We calculated the minimum optical phonon frequency and lattice parameter a of 7 crystals with the wurtzite structure. The calculations used r2SCAN+SOC and were run in the unnamed plane-wave code.

\begin{tabular}{lrr}
\hline
crystal & min. optical phonon at Γ (cm⁻¹) & a (Å) \\
\hline
BN & 487.2 & 2.544 \\
AlN & 249.5 & 3.107 \\
GaN & 142.4 & 3.183 \\
InN & 86.8 & 3.547 \\
CdS & 42.4 & 4.163 \\
CdSe & 33.9 & 4.339 \\
CdTe & 28.2 & 4.632 \\
\hline
\end{tabular}

The minimum optical phonon frequency and the lattice parameter a rank the crystals in opposite orders throughout. The largest lattice parameter a belongs to CdTe, at 4.632 Å. The smallest belongs to BN, at 2.544 Å.

Consider the series CdS 4.163 Å, CdSe 4.339 Å, CdTe 4.632 Å. One element moves down its group, and the lattice parameter a goes up each time. The mean lattice parameter a is 4.378 Å for the 3 crystals that contain cadmium, and 3.095 Å for the others.